For 7 point defects in crystals that contain arsenic I have computed the defect formation energy and maximum shift of a host atom with PBE, using VASP. The results are collected in the table below.

\begin{tabular}{lrrrr}
\hline
crystal & crystal structure & defect & defect formation energy (eV) & max. shift of a host atom (Å) \\
\hline
In6As5P & P3m1 & P-on-As antisite (site 2 of 5), cell of 36 atoms & 0.0 & 0.074 \\
In2AsP & R3m & As-on-In antisite (next to 1 As and 3 P), cell of 32 atoms & 1.7 & 0.079 \\
GaIn2As2N & P3m1 & In-on-Ga antisite, cell of 24 atoms & 0.8 & 0.148 \\
AlInSbAs & R3m & In-on-Al antisite, cell of 28 atoms & 0.1 & 0.164 \\
AlGaSbAs & R3m & Ga-on-Sb antisite, cell of 28 atoms & 1.6 & 0.170 \\
Sn4As3 & R-3m & Sn interstitial, cell of 29 atoms & 1.8 & 0.317 \\
Al2GaBAs4 & Pm & As vacancy (site 2 of 4), cell of 31 atoms & 3.2 & 0.507 \\
\hline
\end{tabular}

Of the crystals in the table, the As vacancy in Al2GaBAs4 has the largest maximum shift of a host atom, 0.507 Å, and the P-on-As antisite in In6As5P the smallest, 0.074 Å. I find that defect formation energy and maximum shift of a host atom tend to rise together: where the defect formation energy is higher, the maximum shift of a host atom is usually larger as well. Consider the As-on-In antisite in In2AsP and the In-on-Al antisite in AlInSbAs. The defect formation energy is 1.7 eV for the As-on-In antisite in In2AsP and 0.1 eV for the In-on-Al antisite in AlInSbAs, so the As-on-In antisite in In2AsP has the higher defect formation energy. Its maximum shift of a host atom, however, is smaller: 0.079 Å, as against 0.164 Å. If I take only the 4 crystals that contain indium, the mean maximum shift of a host atom comes to 0.116 Å. The remaining crystals give a mean of 0.331 Å.